**Bulk modulus, transverse speed of sound and elastic constant C44 for a set of crystals that contain indium**

Below are 9 crystals that contain indium with their bulk modulus, transverse speed of sound and elastic constant C44, all calculated with PBEsol using the unnamed plane-wave code.

| crystal | structure | bulk modulus (GPa) | transverse speed of sound (km/s) | C44 (GPa) |
|---|---|---|---|---|
| InBi | zinc blende | 35.8 | 1.43 | 19.3 |
| InAg5 | P-62m | 109.8 | 1.59 | 24.6 |
| GaIn6Sb7 | R3 | 43.9 | 1.95 | 19.0 |
| GaIn6As7 | R3 | 57.2 | 2.23 | 24.5 |
| AlInAsP | P3m1 | 68.7 | 2.80 | 27.4 |
| LuIn3C3 | P6_3/mmc | 124.0 | 3.09 | 75.3 |
| ScIn3C3 | P6_3/mmc | 125.1 | 3.33 | 72.0 |
| InPO4 | I4_1/amd | 147.9 | 3.40 | 67.8 |
| YIn3C3 | P6_3/mmc | 122.1 | 3.42 | 75.7 |

Crystals with a higher elastic constant C44 mostly have a higher transverse speed of sound. Compare LuIn3C3 and InPO4: LuIn3C3 has the higher elastic constant C44 (75.3 GPa, 67.8 GPa), but the lower transverse speed of sound (3.09 km/s, 3.40 km/s).